We calculated the elastic constant C44, bulk modulus, Young's modulus and formation energy of 17 crystals of two elements with PBEsol, using VASP 6.6.1. The table shows the results.

```
crystal    structure  C44 (GPa)  bulk modulus (GPa)  Young's modulus (GPa)  formation energy (eV/atom)
SiC        rock salt        309              258.26                  500.9                      0.3845
SiC      zinc blende        244              221.06                  437.8                     −0.2719
VRu3      Cu3Au type        200              307.81                  392.1                     −0.0730
VSi2          P6_222        140              187.96                  369.4                     −0.5944
PdRh3     Cu3Au type        162              270.90                  334.0                      0.0968
CoMo2         I4/mcm        133              286.18                  311.5                     −0.0023
MnCo       CsCl type        143              222.27                  291.4                      0.0188
CaPt5         P6/mmm         79              193.25                  221.2                     −0.5006
AgPt3     Cu3Au type         99              241.89                  204.1                      0.0261
Be3Ni     Cu3Au type        162              158.97                  195.0                     −0.2752
TaN         wurtzite         51              266.05                  194.3                     −0.9081
Si3Sn          P-4m2         56               75.68                  115.7                      0.1136
SmS        rock salt         31               67.49                  115.3                     −2.2595
LiAu3     Cu3Au type         47              130.48                   97.5                     −0.3653
Mg3Bi     Cu3Au type         20               43.34                   40.4                     −0.1353
Li3Ag       P6_3/mmc         13               27.22                   36.2                     −0.1240
AgI         wurtzite          5               34.14                   17.9                     −0.3540
```

SiC (rock salt) has the highest Young's modulus in the table, 500.9 GPa, and AgI has the lowest, 17.9 GPa. Crystals with a higher Young's modulus mostly have a higher elastic constant C44 as well. CoMo2 goes against this tendency: its Young's modulus is higher than that of Be3Ni (311.5 GPa against 195.0 GPa), yet its elastic constant C44 is lower (133 GPa against 162 GPa). The 3 crystals that contain silver have a mean Young's modulus of 86.1 GPa, while the others have one of 258.3 GPa.